Listed in the table are the net spin moments per atom of 9 crystals that contain lithium, computed with r2SCAN using the VASP code. Before these calculations, the structures had been relaxed with another method, PBE+U. The column with the mean atomic mass follows from the formula alone, not from the calculations.

| crystal | structure | net moment per atom (μB) | mean atomic mass (u) |
|---|---|---|---|
| LiFe2Rh3O8 | R3m | 0.00 | 39.67 |
| Li3V2TlO6 | Pc | 0.17 | 35.26 |
| BaLiFeF6 | P-31c | 0.56 | 34.90 |
| Li4NiAuO5 | Cmcm | 0.00 | 33.04 |
| SrLiNiF6 | P-31c | 0.33 | 29.69 |
| SrLiVF6 | P-31c | 0.22 | 28.83 |
| LiMn2AsO6 | Cmm2 | 0.60 | 28.77 |
| Li4V3Co3O12 | F222 | 0.46 | 24.97 |
| LiMnF3 | P6_322 | 0.00 | 23.77 |

Although the mean atomic mass is almost equal for Li3V2TlO6 (35.26 u) and BaLiFeF6 (34.90 u), their net spin moment per atom differs clearly, 0.17 μB against 0.56 μB. If you compare the net spin moment per atom with the mean atomic mass crystal by crystal, no clear trend appears.